**Computed lattice parameter a and density for crystals of space group R3m**

I've put the lattice parameter a and density of 6 crystals of space group R3m into the table below. The figures come from bond-order calculations run in LAMMPS 22 Jul 2025.

```
crystal,a (Å),density (g/cm³)
Cd2TeSe,4.4389,5.842
Cd5Te4Se,4.5235,5.854
Cd4Te3Se,4.5085,5.854
ZnCdTe2,4.4471,5.861
ZnCd4Te5,4.5255,5.861
Zn4CdTe5,4.3285,5.879
```

The lattice parameter a ranges from 4.3285 Å for Zn4CdTe5 up to 4.5255 Å for ZnCd4Te5. Comparing lattice parameter a with density across these crystals, I find no recognisable pattern.